# Calculated minimum direct gaps of crystals of space group Cm

What follows is a table of minimum direct gaps for 12 crystals of space group Cm, computed with VASP at the LAK level. Structural relaxation was done in a separate, earlier step with r2SCAN, and the values here were computed on the resulting structures. The mean atomic mass in the table is not a result of the calculations but follows directly from the chemical formula. The calculations say nothing about whether each of these crystals can be made, and a number of them exist only on paper.

| crystal | minimum direct gap (eV) | mean atomic mass (u) |
|---|---|---|
| Al6PN5 | 1.66 | 22 |
| ScAlO3 | 3.77 | 24 |
| Al2AsP | 2.52 | 40 |
| Zn2Cd3HgTe6 | 0.95 | 120 |
| BaSrBi2O6 | 1.42 | 74 |
| Zn2Cd3HgS6 | 1.69 | 72 |
| ZrSn2Pb3O9 | 3.76 | 73 |
| Al5InP6 | 2.28 | 36 |
| LaYO3 | 4.24 | 55 |
| Zn2Cd3HgSe6 | 1.12 | 95 |
| Ga2Se2S | 1.56 | 66 |
| In2Se2S | 1.05 | 84 |

The minimum direct gap is largest for LaYO3, with 4.24 eV, and smallest for Zn2Cd3HgTe6, with 0.95 eV. The minimum direct gaps and mean atomic masses in the table broadly move in opposite directions, so that a crystal with a larger minimum direct gap usually has a lower mean atomic mass. One departure from this trend is ZrSn2Pb3O9: its minimum direct gap of 3.76 eV is larger than that of Al6PN5 (1.66 eV), yet its mean atomic mass, 73 u, is higher than the 22 u of Al6PN5. In addition, the data set shows LaYO3 with a larger minimum direct gap than Al5InP6 (4.24 eV and 2.28 eV, respectively), and LaYO3 still ends up with a higher mean atomic mass, 55 u as opposed to 36 u. The minimum direct gap decreases throughout the series Zn2Cd3HgS6 1.69 eV, Zn2Cd3HgSe6 1.12 eV, Zn2Cd3HgTe6 0.95 eV, in which only one element changes, going down its group. A close match in minimum direct gap does not imply a close match in mean atomic mass, as the comparison of Al6PN5 and Zn2Cd3HgS6 shows: their minimum direct gaps are 1.66 eV and 1.69 eV, their mean atomic masses 22 u and 72 u.